This table reports the minimum direct gaps of 12 crystals of space group R3c that contain oxygen, calculated with LDA using GPAW 26.7.0. Before these calculations, the structures had been relaxed with PBE. The mean atomic mass is not a calculated result but follows directly from the chemical formula.

```
crystal  mean atomic mass (u)  minimum direct gap (eV)
MgSiO3                   20.1                     5.12
MgHfO3                   50.2                     5.05
LuAlO3                   50.0                     5.02
AlGaO3                   28.9                     3.66
LiTaO3                   47.2                     3.61
ScGaO3                   32.5                     3.55
MgTiO3                   24.0                     3.54
ScInO3                   41.6                     2.59
AlInO3                   38.0                     2.20
GaInO3                   46.5                     1.44
ZnSnO3                   46.4                     0.99
MgPbO3                   55.9                     0.90
```

For these entries, knowing the mean atomic mass does not allow the minimum direct gap to be judged in any clear way. On average, crystals that contain indium (3 of them) show a minimum direct gap of 2.08 eV, and the others one of 3.49 eV. Among these crystals, MgSiO3 has the largest minimum direct gap, 5.12 eV, and MgPbO3 the smallest minimum direct gap, 0.90 eV. Despite nearly equal mean atomic mass (47.2 u for LiTaO3, 46.4 u for ZnSnO3), these two crystals differ clearly in minimum direct gap (3.61 eV and 0.99 eV).